You'll find 16 films with (110) faces that contain oxygen listed below together with their minimum direct gap, electron affinity and ionisation energy, each calculated with HSE06@PBE using GPAW 26.7.0. I should mention that the crystal structures were relaxed beforehand with PBE, not with the method used here.

| crystal | crystal structure | film | minimum direct gap (eV) | electron affinity (eV) | ionisation energy (eV) |
|---|---|---|---|---|---|
| SiO2(110) | rutile | 6.0 Å | 6.041 | 3.5 | 9.5 |
| Al2O3(110) | C2/m | 5.7 Å | 5.717 | 2.8 | 8.5 |
| ZrHfO4(110) | I4_1/a | 3.6 Å | 5.671 | 1.8 | 7.4 |
| TaAlO4(110) | I4_1md | 6.9 Å | 5.355 | 3.9 | 9.2 |
| SiGeO4(110) | I4_1md | 8.7 Å | 4.607 | 5.2 | 9.8 |
| Li2O(110) | antifluorite | 4.9 Å | 4.598 | 1.6 | 6.0 |
| MgO(110) | zinc blende | 8.2 Å | 4.546 | 2.5 | 6.8 |
| ZnBeO2(110) | I-42d | 4.6 Å | 4.480 | 3.3 | 7.7 |
| Si5S8O2(110) | – | 10 Å, O at the surface | 4.408 | 4.0 | 8.4 |
| Si4SO7(110) | – | 12 Å, S at the surface | 4.381 | 3.6 | 8.0 |
| CaO(110) | rock salt | 3.4 Å | 3.720 | 1.3 | 5.1 |
| GeSnO4(110) | I4_1md | 4.7 Å | 3.572 | 6.0 | 9.5 |
| Cs2HgO2(110) | I4/mmm | 6.4 Å | 3.542 | 1.2 | 4.7 |
| Ga2O3(110) | C2/m | 9.0 Å | 3.444 | 4.8 | 8.2 |
| SnO2(110) | I-42d | 10.3 Å | 3.150 | 5.9 | 9.1 |
| NaLaO2(110) | – | 8 Å, La at the surface | 3.016 | 1.4 | 4.4 |

Of all the crystals here, GeSnO4(110) has the largest electron affinity (6.0 eV) and Cs2HgO2(110) the smallest (1.2 eV). There is a general tendency for the electron affinity to be larger where the ionisation energy is higher. SiO2(110) has a higher ionisation energy than Ga2O3(110) (9.5 eV against 8.2 eV), but its electron affinity, 3.5 eV, is smaller than that of Ga2O3(110), 4.8 eV. Al2O3(110) is another exception: its ionisation energy is higher than that of Si4SO7(110) (8.5 eV against 8.0 eV), yet its electron affinity is smaller (2.8 eV against 3.6 eV). The ionisation energy hardly differs between TaAlO4(110) (9.2 eV) and SnO2(110) (9.1 eV), whereas the electron affinity does: 3.9 eV for TaAlO4(110), 5.9 eV for SnO2(110).